The table below lists the volume per atom, formation energy and density of states near the Fermi level of 9 crystals of space group P4/mmm, as calculated with r2SCAN in VASP 6.6.1.

| crystal | volume per atom (Å³) | formation energy (eV/atom) | DOS within 0.2 eV of the Fermi level (states/eV per atom) |
|---|---|---|---|
| CdSb | 27.865 | 0.12 | 0.45 |
| In4CoPd | 20.616 | -0.18 | 0.58 |
| NaPb | 27.711 | -0.23 | 0.44 |
| Mn4Ga5Ni | 13.250 | -0.25 | 0.47 |
| ZnCdTe2 | 26.093 | -0.27 | 0.42 |
| Na4MnSN2 | 15.059 | -0.38 | 0.24 |
| ZnAl2GeO6 | 10.348 | -1.03 | 0.16 |
| HfNbN2 | 11.246 | -1.51 | 0.44 |
| Ba2TaAsO6 | 14.124 | -2.71 | 0.05 |

Crystals with a higher formation energy mostly have a larger volume per atom as well. An exception is found in Mn4Ga5Ni and Na4MnSN2: Mn4Ga5Ni has the higher formation energy of the two (-0.25 eV/atom against -0.38 eV/atom), yet its volume per atom is smaller than that of Na4MnSN2 (13.250 Å³ against 15.059 Å³). ZnAl2GeO6 and Ba2TaAsO6 constitute a further counterexample. The higher formation energy is obtained for ZnAl2GeO6, at -1.03 eV/atom compared with -2.71 eV/atom for Ba2TaAsO6. Nevertheless, the volume per atom of ZnAl2GeO6 (10.348 Å³) is smaller than the 14.124 Å³ calculated for Ba2TaAsO6.